**Crystals of four elements and their degree of spin polarisation near the Fermi level, formation energy, net spin moment per atom and density of states near the Fermi level**

We calculated degree of spin polarisation near the Fermi level, formation energy, net spin moment per atom and density of states near the Fermi level for 6 crystals of four elements with PBEsol, using VASP, and put the results in the table below.

```
crystal             degree of spin polarisation (%)  formation energy (eV/atom)  net moment per atom (μB)  DOS within 0.2 eV of the Fermi level (states/eV per atom)
FeCo2Ni4Pt (P-4m2)                               62                       -0.05                       1.1                                                      1.064
KCrBiO3 (Imm2)                                   39                       -1.29                       0.5                                                      0.264
SrMnInO4 (I4mm)                                  30                       -1.92                       0.5                                                      0.306
Cs2HfTiBr6 (P-3m1)                               17                       -1.51                       0.2                                                      0.329
Nb2CrCN2 (Imm2)                                  13                       -0.80                       0.3                                                      0.460
Ti4MoAs4C (P3m1)                                  3                       -0.58                       0.1                                                      0.943
```

There's a general trend here: the higher the density of states near the Fermi level, the higher the formation energy, more or less. SrMnInO4 and KCrBiO3 don't follow the trend. The density of states near the Fermi level of SrMnInO4 is 0.306 states/eV per atom, that of KCrBiO3 0.264 states/eV per atom, yet SrMnInO4 has the lower formation energy: -1.92 eV/atom against -1.29 eV/atom. The range of formation energy runs from -1.92 eV/atom for SrMnInO4 up to -0.05 eV/atom for FeCo2Ni4Pt.